### Calculated minimum direct gap, surface energy and electron affinity of films that contain arsenic

Using the unnamed code at the PBEsol level, we obtained the minimum direct gap, surface energy and electron affinity of 11 films that contain arsenic, as listed below.

```
crystal           crystal structure    film  minimum direct gap (eV)  surface energy (J/m²)  electron affinity (eV)
Ga2AsP(110)                   I-42d   9.8 Å                    1.091                  0.803                    4.36
Al2InAsP2(11-20)               P3m1   8.0 Å                    1.477                  0.775                    4.23
AlGa4As4P(010)                   Cm   7.9 Å                    1.201                  0.735                    4.15
In3AsP2(100)                   Imm2   8.4 Å                    1.127                  0.625                    4.00
Al2Ga3As5(11-20)                R3m   4.0 Å                    1.810                  0.603                    3.76
CdGeAs2(110)                  I-42d   8.4 Å                    0.806                  0.568                    4.42
InAs(110)               zinc blende  19.4 Å                    0.334                  0.554                    4.51
ZnSnSbAs(11-20)                 R3m   8.5 Å                    0.504                  0.539                    4.45
Al4Sb3As(11-20)                 R3m   4.3 Å                    1.625                  0.534                    3.80
GaIn3AsN3(11-20)               P3m1   3.6 Å                    1.434                  0.506                    4.02
Ga3Sb2As(110)                Cmc2_1   4.1 Å                    1.668                  0.455                    3.77
```

The electron affinity ranges from 3.76 eV for Al2Ga3As5(11-20) to 4.51 eV for InAs(110). There is a clear tendency for the minimum direct gap to be smaller in crystals whose electron affinity is larger. For Al2InAsP2(11-20) and In3AsP2(100), the trend does not hold: the electron affinity is 4.23 eV for Al2InAsP2(11-20) and 4.00 eV for In3AsP2(100), whereas the minimum direct gap is 1.477 eV and 1.127 eV, respectively, so the minimum direct gap of Al2InAsP2(11-20) is larger.